### Calculated elastic constant C44, shear modulus, transverse speed of sound and linear thermal expansion coefficient at 300 K for crystals that contain indium

For 14 crystals that contain indium, the table gives the elastic constant C44, shear modulus, transverse speed of sound and linear thermal expansion coefficient at 300 K calculated with PET-OMAD-S in UPET 0.3.1.

```
crystal                C44 (GPa)  shear modulus (GPa)  transverse speed of sound (km/s)  linear thermal expansion at 300 K (×10⁻⁶/K)
InBN2 (I-42d)                168                120.5                             4.247                                         3.73
AlInO3 (R3c)                  89                 95.0                             3.924                                         5.44
ScGaInN3 (P3m1)               88                 93.5                             3.706                                        10.80
ScInCu2 (Heusler)             73                 46.3                             2.475                                        16.66
ZrInCu2 (Heusler)             66                 46.7                             2.320                                        14.26
GaInN2 (P3m1)                 55                 66.6                             3.195                                         4.26
LiIn2Pd (Heusler)             53                 25.8                             1.769                                        20.25
YInCu2 (Heusler)              44                 36.8                             2.162                                        17.38
Sc2InN3 (P3m1)                37                 45.8                             3.127                                         3.56
GaIn2Sb2P (I-4m2)             33                 24.6                             2.133                                         6.05
GaIn2SbAs2 (I-4m2)            30                 22.7                             2.018                                         5.74
In3BSb4 (P-43m)               29                 22.7                             1.961                                         6.79
AlIn3P4 (P3m1)                27                 31.9                             2.735                                         4.66
InNiSb (half-Heusler)         22                 28.5                             1.862                                        15.10
```

- The 4 crystals that contain nitrogen have a mean shear modulus of 81.6 GPa, the others one of 38.1 GPa.
- In most cases, the crystals whose shear modulus is higher also have a higher transverse speed of sound.
- Compared with GaIn2SbAs2, LiIn2Pd has the higher shear modulus (25.8 GPa against 22.7 GPa), yet its transverse speed of sound, at 1.769 km/s against 2.018 km/s, is lower.